Listed: 7 crystals of space group Cmmm, with their minimum direct gaps from PBEsol calculations in GPAW 26.7.0. All structures were first relaxed with r2SCAN. Mean atomic mass: taken from the formula, not from the calculations.

```
crystal     mean atomic mass (u)  minimum direct gap (eV)
CsScI4                       114                    1.526
Sr2Br2O                       70                    3.544
HfTi2Pb3O9                    69                    2.011
BiSbO4                        66                    1.883
Sr2Cl2O                       52                    3.741
ScNbO4                        34                    2.206
TiSiO4                        23                    0.883
```

- The minimum direct gap is largest for Sr2Cl2O (3.741 eV) and smallest for TiSiO4 (0.883 eV).
- The minimum direct gap does not follow the mean atomic mass in any clear way.
- Sr2Br2O and HfTi2Pb3O9: mean atomic mass 70 u and 69 u, minimum direct gap 3.544 eV and 2.011 eV. Almost equal in the one, clearly apart in the other.